**Crystals that contain caesium and their computed band gaps**

I calculated the band gaps of 12 crystals that contain caesium with PBE+D3(BJ), using Quantum ESPRESSO, and put the results in the table below. I took the crystal structures from an earlier relaxation with PBEsol and did not relax them again. The mean atomic mass in the table is taken from the formula and is not a calculation result.

| crystal | structure | mean atomic mass (u) | band gap (eV) |
|---|---|---|---|
| CsCdF3 | cubic perovskite | 60.5 | 3.461 |
| CsCuCl3 | C222_1 | 60.6 | 0.381 |
| CsSnF3 | cubic perovskite | 61.7 | 1.501 |
| Cs2K2NCl | Pm | 65.6 | 0.000 |
| CsPbF3 | cubic perovskite | 79.4 | 2.779 |
| Cs4SnS4 | P-43m | 86.5 | 2.407 |
| CsPb2Cl5 | I4/mcm | 90.6 | 3.843 |
| Cs2InAuBr6 | P4/mmm | 105.7 | 0.000 |
| Cs2HgS2 | Pbam | 106.1 | 2.328 |
| Cs4SnTe2S2 | Cmm2 | 107.7 | 1.591 |
| Cs2GePbI2Br4 | I4/mmm | 111.9 | 0.786 |
| Cs3I2Br | Cmmm | 122.1 | 3.965 |

The band gap tells you little about the mean atomic mass in this table. I don't see a consistent pattern.

I should add that a calculation like this does not show whether all of these crystals can be made, and some exist only on paper.